For this sheet I ran PBEsol calculations in the unnamed plane-wave code on 15 crystals of space group I4/mmm. The table gives the resulting c-axis product of resistivity and mean free path and Drude plasma energy. I obtained the mean atomic mass from the formula of each crystal, not from the calculations.

| crystal | c-axis product of resistivity and mean free path (×10⁻¹⁶ Ω m²) | Drude plasma energy (eV) | mean atomic mass (u) |
|---|---|---|---|
| Li2YB2C | 33.4 | 4.018 | 22.7 |
| LaAl4 | 10.3 | 5.135 | 49.4 |
| Ti3Cu2 | 18.8 | 4.018 | 54.1 |
| CaRh2P2 | 12.7 | 3.039 | 61.6 |
| BaNi2P2 | 18.7 | 5.099 | 63.3 |
| HfCo2Si2 | 8.1 | 4.492 | 70.5 |
| SrRh2P2 | 15.0 | 4.356 | 71.1 |
| NiCu2Ru | 15.0 | 3.459 | 71.7 |
| LaRh2Si2 | 10.9 | 4.002 | 80.2 |
| BaRh2P2 | 16.0 | 4.286 | 81.0 |
| SrPd2Ge2 | 11.7 | 5.423 | 89.1 |
| LaRh2Ge2 | 10.1 | 3.984 | 98.0 |
| NbRe2 | 6.8 | 8.033 | 155.1 |
| PdPt3 | 4.8 | 6.954 | 172.9 |
| Au3Pt | 9.7 | 6.799 | 196.5 |

Crystals with a larger c-axis product of resistivity and mean free path mostly have a lower mean atomic mass. I note an exception in BaRh2P2 and LaAl4: BaRh2P2 has the larger c-axis product of resistivity and mean free path (16.0 ×10⁻¹⁶ Ω m², against 10.3 ×10⁻¹⁶ Ω m² for LaAl4), while its mean atomic mass of 81.0 u is higher than the 49.4 u of LaAl4. When I follow one element down its group, the c-axis product of resistivity and mean free path increases without exception: CaRh2P2 12.7 ×10⁻¹⁶ Ω m², SrRh2P2 15.0 ×10⁻¹⁶ Ω m², BaRh2P2 16.0 ×10⁻¹⁶ Ω m².